## Calculated transverse speed of sound and volume per atom of crystals that contain oxygen

For 10 crystals that contain oxygen, the transverse speed of sound and volume per atom were calculated with optB88-vdW in CP2K 2026.2 and are given in the table.

| crystal | transverse speed of sound (km/s) | volume per atom (Å³) |
|---|---|---|
| CaTiO3 (cubic perovskite) | 5.3 | 11.648 |
| BaTiO3 (cubic perovskite) | 4.3 | 13.094 |
| ReO3 (ReO3 type) | 4.2 | 13.301 |
| CaSnO3 (cubic perovskite) | 4.1 | 13.486 |
| OsO3 (ReO3 type) | 4.0 | 13.194 |
| Ba2TiSnO6 (Fm-3m) | 3.9 | 13.949 |
| MgSnO3 (cubic perovskite) | 3.9 | 13.121 |
| SrSnO3 (cubic perovskite) | 3.9 | 13.987 |
| BaSnO3 (cubic perovskite) | 3.7 | 14.876 |
| HfPbO3 (cubic perovskite) | 3.0 | 14.146 |

The values of transverse speed of sound span from 5.3 km/s for CaTiO3 down to 3.0 km/s for HfPbO3. Crystals with a larger volume per atom tend to have a lower transverse speed of sound.

CaSnO3 and MgSnO3 are one exception to this tendency: CaSnO3 has the larger volume per atom (13.486 Å³ against 13.121 Å³), yet its transverse speed of sound is higher (4.1 km/s against 3.9 km/s). Crystals that contain titanium, 3 in number, have a mean transverse speed of sound of 4.5 km/s, while the rest average 3.8 km/s.